Fermi velocity and net spin moment per atom for a set of crystals that contain nickel

For 8 crystals that contain nickel, the table gives the Fermi velocity and net spin moment per atom. The calculations used SCAN as implemented in VASP. The crystal structures had been relaxed beforehand with PBEsol. The column for mean atomic mass is derived from the formula alone.

```
crystal  structure  mean Fermi velocity (×10⁵ m/s)  net moment per atom (μB)  mean atomic mass (u)
Co2NiPt       C2/m                             3.6                      1.20                  92.9
MnNi2Si    Heusler                             5.2                      1.05                  50.1
CoNiPt2      I-4m2                             3.1                      0.87                 126.9
Co2NiGe    Heusler                             3.3                      0.84                  62.3
CoNiPt2       R-3m                             4.0                      0.81                 126.9
Ni3Pd         R-3m                             3.3                      0.67                  70.6
Ni3Pt         R-3m                             3.4                      0.65                  92.8
CoNiRu2      P-6m2                             3.7                      0.23                  79.9
```

The net spin moment per atom ranges from 0.23 μB for CoNiRu2 to 1.20 μB for Co2NiPt. The Fermi velocity and the net spin moment per atom show no clear relation in this table.